The table lists the Poisson's ratio and density of 6 crystals that contain tantalum, calculated with PBEsol in GPAW.

```
crystal             Poisson's ratio  density (g/cm³)
Ba2TaAlO6 (P4/mmm)           0.2263             7.50
TaVC (P3m1)                  0.2820            11.04
KNaTaNbO6 (Pmmm)             0.2554             5.75
TaAs (I4_1md)                0.2851            12.42
Ta7Ag (Im-3m)                0.3540            16.35
TaW2B6 (R-3m)                0.2952            12.81
```

- The highest density in the table belongs to Ta7Ag (16.35 g/cm³), the lowest to KNaTaNbO6 (5.75 g/cm³).
- The density generally follows the Poisson's ratio: a higher Poisson's ratio mostly comes with a higher density.
- Compare KNaTaNbO6 and Ba2TaAlO6: the Poisson's ratio is 0.2554 for KNaTaNbO6 and 0.2263 for Ba2TaAlO6, yet the density of KNaTaNbO6, 5.75 g/cm³, is lower than that of Ba2TaAlO6, 7.50 g/cm³.